### Mean nearest-neighbour distance and electron affinity of films with (100) faces

The table below covers 10 films with (100) faces and gives the mean nearest-neighbour distance and electron affinity of each. PBE calculations in the unnamed code supply every value.

```
crystal	crystal structure	film	mean nearest-neighbour distance (Å)	electron affinity (eV)
SnO2(100)	rutile	9.7 Å	2.0555	6.5
Pb6Te2SeS3(100)	C2/m	6.6 Å	2.8281	4.4
CuAsS(100)	Pnma	17.1 Å	2.2767	4.3
ZrHfO4(100)	P2_1	15.3 Å	2.0604	3.7
Al2O3(100)	Pbcn	3.5 Å	1.8290	3.1
ScPO4(100)	I-4	5.7 Å	1.6206	3.0
HfWO4(100)	Pmn2_1	4.5 Å	1.9618	2.7
Y2ScInN4(100)	I-4m2	4.8 Å	2.2349	2.4
ZrO2(100)	P4_2/nmc	9.1 Å	2.0648	2.2
LaClO(100)	P4/nmm	8.3 Å	2.5492	1.7
```

We see no clear link between the electron affinity and the mean nearest-neighbour distance across this table. The table's largest electron affinity belongs to SnO2(100) (6.5 eV), its smallest to LaClO(100) (1.7 eV).